Here we list 7 films with (001) faces together with their density of states near the Fermi level and work function. The values are results of PBEsol calculations that we run in Quantum ESPRESSO 7.5.

| crystal | crystal structure | film | DOS within 0.2 eV of the Fermi level (states/eV per atom) | work function (eV) |
|---|---|---|---|---|
| Co2Pd(001) | Immm | 7.9 Å | 1.2 | 4.3 |
| Co2Ni2Cu(001) | – | 12 Å, Co at the surface | 1.1 | 4.5 |
| CoP(001) | Pnma | 5.5 Å | 0.7 | 5.3 |
| Ir3Ge2Pb(001) | – | 9 Å, Pb at the surface | 0.6 | 4.3 |
| NbC(001) | rock salt | 4.4 Å | 0.4 | 3.4 |
| Mg2MnB6(001) | C2/m | 18.4 Å | 0.3 | 3.7 |
| NiSi(001) | – | 9 Å, Ni at the surface | 0.3 | 4.8 |

At the top of the range for work function stands CoP(001) with 5.3 eV. At the bottom stands NbC(001) with 3.4 eV. Sorting by work function does not bring the density of states near the Fermi level values into any clear order. A mean work function of 4.7 eV holds for the 3 crystals that contain cobalt, against 4.0 eV for the remaining ones.